**Crystals that contain germanium, computed longitudinal speed of sound and density of states at the Fermi level**

This table holds calculated longitudinal speed of sound and density of states at the Fermi level for 8 crystals that contain germanium. The calculations used PBEsol as implemented in the unnamed plane-wave code.

| crystal | longitudinal speed of sound (km/s) | DOS at the Fermi level (states/eV per atom) |
|---|---|---|
| GeSn (wurtzite) | 4.141 | 0.0 |
| GeSn (zinc blende) | 4.107 | 0.0 |
| CoPtSiGe (Pmn2_1) | 5.339 | 0.2 |
| SiGe (NiAs type) | 5.088 | 0.4 |
| ZnNiGe2 (P-3m1) | 4.631 | 0.4 |
| HfTiGe2 (P-6m2) | 4.794 | 0.8 |
| ZrTiGe2 (P-6m2) | 5.264 | 0.9 |
| ZrTiGe (Cmcm) | 5.798 | 1.2 |

In most cases, the density of states at the Fermi level is higher where the longitudinal speed of sound is higher. CoPtSiGe has a higher longitudinal speed of sound than HfTiGe2 (5.339 km/s against 4.794 km/s). Its density of states at the Fermi level is nevertheless lower: 0.2 states/eV per atom against 0.8 states/eV per atom.